# Computed lattice parameters a of crystals of the NiAs type

Here you will find calculated values of the lattice parameters a for 7 crystals of the NiAs type. The calculations were done with PET-OMAD-S in UPET. The mean atomic mass needs no calculation. It is given by the formula of each crystal.

```
crystal  mean atomic mass (u)  a (Å)
ZrTe                      109   3.70
ZrC                        52   3.35
VAs                        63   3.23
VP                         41   3.08
BP                         21   3.06
TiN                        31   2.92
VN                         32   2.72
```

There is a tendency, with some exceptions, for the mean atomic mass to be higher in crystals where the lattice parameter a is larger. Not every pair follows the trend. BP, whose lattice parameter a is larger than that of VN (3.06 Å versus 2.72 Å), has a mean atomic mass of 21 u, which is lower than the 32 u found for VN. Consider VN 2.72 Å, VP 3.08 Å, VAs 3.23 Å. Here a single element moves down its group, and the lattice parameter a goes up with every step.